# Calculated effective hole mass, shear modulus, mean nearest-neighbour distance and bulk modulus: crystals of space group Cm

The following 10 crystals of space group Cm are listed with their effective hole mass, shear modulus, mean nearest-neighbour distance and bulk modulus, as calculated in VASP with r2SCAN+D3(BJ).

| crystal | hole mass (mₑ) | shear modulus (GPa) | mean nearest-neighbour distance (Å) | bulk modulus (GPa) |
|---|---|---|---|---|
| W3SeS5 | 0.7 | 42 | 2.4166 | 60 |
| WSeS | 0.7 | 39 | 2.4429 | 56 |
| W3Se5S | 0.8 | 37 | 2.4739 | 54 |
| Ga3InS4 | 0.4 | 21 | 2.3516 | 38 |
| In2SeS | 0.4 | 18 | 2.5908 | 31 |
| GaIn3S4 | 0.4 | 18 | 2.4455 | 33 |
| Al3InSe4 | 0.4 | 18 | 2.4552 | 29 |
| Ga2SeS | 0.4 | 17 | 2.3830 | 27 |
| AlIn3Se4 | 0.3 | 16 | 2.5542 | 27 |
| Al2SeS | 0.5 | 15 | 2.3532 | 24 |

- As a tendency, bulk modulus is higher in crystals whose shear modulus is higher.
- W3SeS5 has the highest bulk modulus in the table (60 GPa), Al2SeS the lowest (24 GPa).
- Mean bulk modulus: 57 GPa for the 3 crystals that contain tungsten, 30 GPa for the rest.
- Bulk modulus increases at every step down the group in the series Al2SeS 24 GPa, Ga2SeS 27 GPa, In2SeS 31 GPa.